C-axis product of resistivity and mean free path and volume per atom of crystals that contain tellurium

Below, the table shows the c-axis product of resistivity and mean free path and volume per atom of 7 crystals that contain tellurium, as we calculate them with rev-vdW-DF2 in VASP 6.6.1.

\begin{tabular}{lrrr}
\hline
crystal & structure & c-axis product of resistivity and mean free path (×10⁻¹⁶ Ω m²) & volume per atom (Å³) \\
\hline
HfTe2 & CdI2 type & 96.5 & 29.8 \\
TiPdTe4 & P-3m1 & 61.0 & 26.2 \\
HfPdTe4 & P-3m1 & 59.8 & 27.6 \\
CoTe2 & CdI2 type & 27.1 & 22.4 \\
IrTe2 & CdI2 type & 19.6 & 24.6 \\
RhTe2 & CdI2 type & 19.2 & 24.1 \\
NiTe2 & CdI2 type & 12.6 & 22.6 \\
\hline
\end{tabular}

Most crystals follow one pattern here: the larger the c-axis product of resistivity and mean free path, the larger the volume per atom. The trend breaks for CoTe2 and RhTe2. Although the c-axis product of resistivity and mean free path of CoTe2 is larger (27.1 ×10⁻¹⁶ Ω m², compared with 19.2 ×10⁻¹⁶ Ω m² for RhTe2), the volume per atom of CoTe2 is smaller (22.4 Å³, compared with 24.1 Å³).